The table below lists the mean nearest-neighbour distance and surface energy of 16 films that contain lithium, all calculated with MACE-MPA-0 in MACE.

| crystal | crystal structure | film | mean nearest-neighbour distance (Å) | surface energy (J/m²) |
|---|---|---|---|---|
| LiC6(10-10) | P6/mmm | 7.5 Å | 1.49 | 3.7 |
| LiBC(11-20) | P6_3/mmc | 4.1 Å | 1.73 | 2.7 |
| LiO(11-20) | P6_3/mmc | 7.9 Å | 1.78 | 0.9 |
| Li2AlGaO4(010) | C2/m | 7.1 Å | 1.92 | 1.6 |
| LiGaPb2O6(10-10) | P-31m | 14.0 Å | 2.00 | 1.0 |
| LiMgN(001) | Pnma | 7.5 Å | 2.01 | 1.7 |
| CaLiN(010) | Pnma | 5.4 Å | 2.08 | 1.1 |
| LiDyS2(11-20) | R-3m | 3.9 Å | 2.41 | 0.7 |
| Li2GaRh(110) | F-43m | 4.2 Å | 2.53 | 0.8 |
| Li2Se(110) | antifluorite | 8.5 Å | 2.54 | 0.4 |
| LiFe6Ge4(0001) | R-3m | 6.4 Å | 2.54 | 1.4 |
| LiAlSi(001) | P4/nmm | 19.9 Å | 2.59 | 0.4 |
| LiGa2Pd(110) | Heusler | 4.4 Å | 2.66 | 0.7 |
| LiPd2Sb(110) | Heusler | 4.5 Å | 2.67 | 0.7 |
| NaLiY2Se4(010) | C2/m | 8.1 Å | 2.72 | 0.7 |
| LiAg2Ge(110) | Heusler | 11.4 Å | 2.73 | 0.7 |

Moving to entries with a higher surface energy, one usually finds that the mean nearest-neighbour distance is smaller. An exception is LiPd2Sb(110): its surface energy (0.7 J/m²) is higher than that of Li2Se(110) (0.4 J/m²), yet its mean nearest-neighbour distance, 2.67 Å, is larger than that of Li2Se(110) (2.54 Å). A further counterexample is given by LiAg2Ge(110) relative to LiAlSi(001). Here the higher surface energy belongs to LiAg2Ge(110) (0.7 J/m² vs. 0.4 J/m²), and yet LiAg2Ge(110) has a larger mean nearest-neighbour distance, 2.73 Å as opposed to 2.59 Å. The smallest mean nearest-neighbour distance is found for LiC6(10-10) (1.49 Å), the largest mean nearest-neighbour distance for LiAg2Ge(110) (2.73 Å).